The following table gives calculated minimum direct gap and effective electron mass for 11 crystals that contain indium. The calculations used AM05 as implemented in Quantum ESPRESSO 7.5. All structures had been relaxed with PBEsol prior to the calculations reported here.

```
crystal	minimum direct gap (eV)	electron mass (mₑ)
ScInO3 (R3c)	2.8	0.394
Sc2GaInO6 (R3)	3.4	0.384
Y2GaInO6 (R3)	3.0	0.348
Sc2AlInN4 (P-4m2)	1.8	0.308
Al2GaInO6 (R3)	3.3	0.288
Al2GaInN4 (P4/mmm)	2.2	0.262
Al2GaInN4 (P-42m)	1.9	0.202
GaInO3 (R3c)	1.7	0.179
AlInS3 (P6_3/mmc)	1.2	0.147
AlInAsP (R3m)	0.8	0.080
In4AsP3 (Cm)	0.3	0.027
```

In most pairs of crystals, the one whose minimum direct gap is larger also has the larger effective electron mass. One departure from the trend concerns Al2GaInO6 and ScInO3. The minimum direct gap is 3.3 eV for Al2GaInO6 and 2.8 eV for ScInO3, while the effective electron mass is 0.288 mₑ and 0.394 mₑ respectively, so the effective electron mass of Al2GaInO6 is smaller. Among the crystals listed, Sc2GaInO6 has the largest minimum direct gap, at 3.4 eV, and In4AsP3 the smallest minimum direct gap, at 0.3 eV. The 5 crystals that contain oxygen have a mean minimum direct gap of 2.8 eV. For the others, the mean is 1.4 eV.